## Results for single layers: ionisation energy, electron affinity and minimum direct gap

We calculated the ionisation energy, electron affinity and minimum direct gap of 17 single layers with HSE06, running VASP, and the values are set out in the table below. The calculations started from structures that had already been relaxed with PBE.

| crystal | ionisation energy (eV) | electron affinity (eV) | minimum direct gap (eV) |
|---|---|---|---|
| YCl3 | 9.4 | 2.8 | 6.6 |
| GaCl3 | 9.0 | 3.7 | 5.4 |
| CdCl2 | 9.0 | 3.7 | 5.3 |
| CdBr2 | 8.1 | 3.7 | 4.5 |
| AgPb4ClO4 | 6.4 | 2.5 | 3.9 |
| AuCl | 6.6 | 3.1 | 3.4 |
| SrGeO2 | 3.9 | 1.0 | 3.2 |
| GaP | 5.8 | 3.6 | 3.1 |
| WO2 | 7.0 | 5.1 | 2.6 |
| Bi2S3 | 6.9 | 5.2 | 2.1 |
| BiSbTe3 | 5.6 | 4.4 | 1.4 |
| Zr3Se5S | 6.2 | 4.9 | 1.4 |
| NbIrS4 | 5.7 | 4.7 | 1.3 |
| NbCoS4 | 6.1 | 4.9 | 1.2 |
| P2Te2S | 4.8 | 3.7 | 1.2 |
| ZrPb3S8 | 7.2 | 6.5 | 1.1 |
| Zr2TeSe3 | 6.1 | 5.2 | 0.9 |

As a tendency, the electron affinity decreased across the table as the minimum direct gap increased. This did not hold for WO2 and P2Te2S. The minimum direct gap of WO2 was larger (2.6 eV against 1.2 eV), while its electron affinity was larger (5.1 eV against 3.7 eV). The values of the minimum direct gap spanned the range between Zr2TeSe3, with 0.9 eV, and YCl3, with 6.6 eV. The mean minimum direct gap was 4.9 eV for the 5 crystals that contain chlorine and 2.0 eV for the others.